This table collects calculated effective electron mass, minimum direct gap and mean nearest-neighbour distance for 7 crystals of two elements, obtained with revPBE+D3(BJ) in SIESTA 5.4.2.

```
crystal  structure  electron mass (mₑ)  minimum direct gap (eV)  mean nearest-neighbour distance (Å)
KF       rock salt               0.557                    6.396                                2.682
MgO      rock salt               0.346                    4.773                                2.109
AlN       wurtzite               0.376                    4.500                                1.880
MgSe     rock salt               0.280                    2.894                                2.718
ZnS       wurtzite               0.183                    2.618                                2.339
Cs2O          R-3m               0.361                    1.674                                2.857
SnO2        rutile               0.136                    0.317                                2.095
```

As a tendency, the effective electron mass increases with the minimum direct gap, so crystals with a larger minimum direct gap mostly show a larger effective electron mass. Compared with Cs2O, MgSe has a larger minimum direct gap (2.894 eV against 1.674 eV) but a smaller effective electron mass (0.280 mₑ against 0.361 mₑ), which runs against the trend.